## Young's modulus, Debye temperature, maximum zone-centre phonon frequency without LO shift and Poisson's ratio for crystals of four elements

Below you will find 19 crystals of four elements. Their Young's modulus, Debye temperature, maximum zone-centre phonon frequency without LO shift and Poisson's ratio were computed with rigid-ion Morse in LAMMPS.

```
crystal     structure  Young's modulus (GPa)  elastic Debye temperature (K)  max. phonon at Γ, no LO shift (cm⁻¹)  Poisson's ratio
CaTi2ZnO6      P4/mmm                  251.9                            706                                 771.6            0.255
Ti2MnZnO6          R3                  183.0                            576                                 789.8            0.299
SrCaTi2O6      P4/mmm                  250.2                            683                                 797.7            0.259
BaFe2SnO6          R3                  176.8                            474                                 802.0            0.300
AlCuSn2O6          R3                  178.8                            483                                 814.5            0.318
ZrMn2SnO6          R3                  231.8                            576                                 837.4            0.275
Ti2AlCuO6          R3                  211.5                            636                                 849.7            0.313
Sc2ZnSiO6      P2_1/c                  243.7                            697                                 852.8            0.276
Li8TiGeO8        Amm2                  107.7                            588                                 863.0            0.333
Sr2TiSnO6       Fm-3m                  234.3                            572                                 872.6            0.259
Mg4ZrSiO8        C2/m                  163.9                            615                                 877.6            0.311
SrZrAl2O6      P4/mmm                  228.2                            618                                 884.6            0.316
Zr2TiSiO8         I-4                  274.4                            689                                 886.4            0.315
SrMgTi2O6       Fm-3m                  250.6                            700                                 916.5            0.255
Sr2ZrSnO6        P4mm                  245.0                            567                                 917.8            0.257
TiSiGe2O8        Cmmm                  382.4                            851                                 968.0            0.264
Sr3ZrTi2O9       Cmmm                  244.6                            615                                 998.0            0.262
ZrTiGe4O12         C2                  151.6                            521                                1035.5            0.273
BaZrTi2O7        Imma                  227.8                            591                                1095.5            0.266
```

- Knowing the Poisson's ratio of one of these crystals tells you little about its maximum zone-centre phonon frequency without LO shift.
- Among these crystals, BaZrTi2O7 has the highest maximum zone-centre phonon frequency without LO shift (1095.5 cm⁻¹) and CaTi2ZnO6 the lowest (771.6 cm⁻¹).
- SrCaTi2O6 and Sr3ZrTi2O9 have nearly the same Poisson's ratio (0.259 and 0.262), but their maximum zone-centre phonon frequency without LO shift differs clearly: 797.7 cm⁻¹ against 998.0 cm⁻¹.
- Taking only the 3 crystals that contain zinc, the mean maximum zone-centre phonon frequency without LO shift comes to 804.7 cm⁻¹. The rest of the table gives 901.0 cm⁻¹.